**Results for films with (100) faces: work function and density of states near the Fermi level**

We ran r2SCAN calculations in the unnamed plane-wave code for 12 films with (100) faces, and the table gives their work function and density of states near the Fermi level.

```
crystal            crystal structure                     film  work function (eV)  DOS within 0.2 eV of the Fermi level (states/eV per atom)
Ni3Sn(100)                      Pmmn                    4.2 Å                4.71                                                      1.434
BaMg2Ge2(100)                 I4/mmm                    6.9 Å                3.54                                                      0.487
YCu2(100)                       Imma                    6.4 Å                3.66                                                      0.716
CoCuGe2(100)                  Pmn2_1                    7.0 Å                4.62                                                      0.621
TaW(100)                        Cmmm                   11.1 Å                4.00                                                      1.021
ZrTi2NbSi4(100)                    –  10 Å, Nb at the surface                3.99                                                      0.518
ZrTi2O(100)                     Cmmm                   11.7 Å                3.93                                                      0.840
Ba6Ca4Pd5O15(100)                  –  10 Å, Ca at the surface                3.37                                                      0.244
Al4CuRu(100)                    I422                   11.9 Å                4.26                                                      0.434
ZrTiSi2(100)                       –  10 Å, Zr at the surface                3.51                                                      0.527
Al2Cu3Sn(100)                      –  11 Å, Sn at the surface                4.19                                                      0.258
GaNiPdAs(100)                 Pmn2_1                    7.0 Å                4.77                                                      0.481
```

The work functions do not follow the densities of states near the Fermi level in any recognisable pattern. A close match in density of states near the Fermi level does not mean a close work function: BaMg2Ge2(100) (0.487 states/eV per atom, 3.54 eV) and GaNiPdAs(100) (0.481 states/eV per atom, 4.77 eV) show this. The density of states near the Fermi level ranges from 0.244 states/eV per atom for Ba6Ca4Pd5O15(100) up to 1.434 states/eV per atom for Ni3Sn(100).